The table below holds the band gaps of 7 crystals that contain rubidium, obtained from LDA calculations performed in Quantum ESPRESSO. The structures used here were obtained from an earlier relaxation with PBEsol. The mean atomic mass requires no calculation, as the formula determines it.

| crystal | structure | band gap (eV) | mean atomic mass (u) |
|---|---|---|---|
| RbVCuN2 | P-4m2 | 0.00 | 45.59 |
| RbAgF3 | I4/mcm | 0.00 | 50.07 |
| Rb2KTa3B2O12 | Amm2 | 2.64 | 48.32 |
| RbAlO2 | Fd-3m | 3.24 | 36.11 |
| RbKAl2F8 | Cmmm | 6.82 | 27.54 |
| RbAuSe | Cmcm | 1.57 | 120.47 |
| RbAlF4 | P4/mbm | 6.85 | 31.41 |

In most cases, the mean atomic mass is lower where the band gap is larger. Compared with RbVCuN2, RbAuSe has a larger band gap, 1.57 eV against 0.00 eV, and nevertheless a higher mean atomic mass, 120.47 u against 45.59 u. The mean band gap is 5.64 eV among the 3 crystals that contain aluminium and 1.05 eV among the others.